The following table holds calculated values. It gives the density, density of states near the Fermi level and lattice parameter a for 13 crystals of space group P3m1 that contain nitrogen. The calculations used PBEsol in VASP.

| crystal | density (g/cm³) | DOS within 0.2 eV of the Fermi level (states/eV per atom) | a (Å) |
|---|---|---|---|
| VCrRu2N4 | 8.45 | 0.80 | 2.7499 |
| NbCr2MoN4 | 7.99 | 0.49 | 2.7816 |
| Ta2V2CrN5 | 10.49 | 0.24 | 2.8146 |
| VW3CN3 | 13.93 | 0.43 | 2.8424 |
| ZrTiWN3 | 9.79 | 0.45 | 3.0590 |
| Nb3RuN4 | 8.62 | 0.43 | 3.1051 |
| HfWN2 | 12.54 | 0.25 | 3.1360 |
| ZrHfWN3 | 12.50 | 0.41 | 3.1485 |
| Ga2InSbN2 | 6.68 | 0.21 | 3.1780 |
| HfNbRuN3 | 11.07 | 0.34 | 3.1955 |
| B3SbAsN | 5.34 | 0.14 | 3.2967 |
| GaSbAsN | 6.01 | 0.32 | 3.5857 |
| Ga3SbPN | 5.32 | 0.20 | 3.7551 |

No crystal in the table has a density of states near the Fermi level above that of VCrRu2N4, which is 0.80 states/eV per atom. None has a density of states near the Fermi level below that of B3SbAsN, which is 0.14 states/eV per atom. The table shows a tendency. The lattice parameter a mostly falls as the density of states near the Fermi level grows. ZrHfWN3 and Ta2V2CrN5 go against this tendency. The density of states near the Fermi level of ZrHfWN3 is higher, at 0.41 states/eV per atom against 0.24 states/eV per atom. Yet its lattice parameter a is larger, at 3.1485 Å against 2.8146 Å.